**Computed bulk modulus, formation energy and elastic constant C33 for crystals that contain zirconium**

The bulk modulus, formation energy and elastic constant C33 of the 12 crystals that contain zirconium in the following table are calculated values, obtained with PBEsol as implemented in the unnamed plane-wave code.

| crystal | structure | bulk modulus (GPa) | formation energy (eV/atom) | C33 (GPa) |
|---|---|---|---|---|
| Ba3ZrHf2O9 | P-3m1 | 167.2 | -3.412 | 287.0 |
| Zr2HfTiN4 | P4/mmm | 276.6 | -1.874 | 616.4 |
| Zr2HfCN2 | P-3m1 | 256.7 | -1.622 | 445.7 |
| Zr2SiN3 | P-3m1 | 243.3 | -1.222 | 434.0 |
| Zr2NbC2N | P-3m1 | 270.8 | -1.210 | 483.0 |
| ZrCrN2 | P4/mmm | 245.5 | -1.137 | 557.2 |
| Zr2NbSi2 | P4/mbm | 162.6 | -0.930 | 241.1 |
| Zr3C2 | P-3m1 | 149.7 | -0.802 | 237.7 |
| Zr2InC | P6_3/mmc | 129.0 | -0.790 | 233.1 |
| ZrSn3S8 | R-3m | 39.0 | -0.673 | 77.5 |
| Zr6ZnSb2 | P-62m | 120.2 | -0.583 | 166.1 |
| ZrNbRuC | P-6m2 | 221.9 | -0.435 | 416.3 |

Of all the crystals in the table, Zr2HfTiN4 shows the highest bulk modulus (276.6 GPa) and ZrSn3S8 the lowest (39.0 GPa). The bulk modulus and the elastic constant C33 tend to rise together: where the bulk modulus is higher, the elastic constant C33 is mostly higher too.

This is not without exceptions. Zr2HfCN2, whose bulk modulus of 256.7 GPa is higher than that of ZrCrN2 (245.5 GPa), has an elastic constant C33 of 445.7 GPa, which is lower than the 557.2 GPa of ZrCrN2. Among the 5 crystals that contain nitrogen, the bulk modulus averages 258.6 GPa, whereas the others give a mean of 141.4 GPa. Calculations of this kind do not show whether all of these crystals can actually be made, and some of them exist only on paper.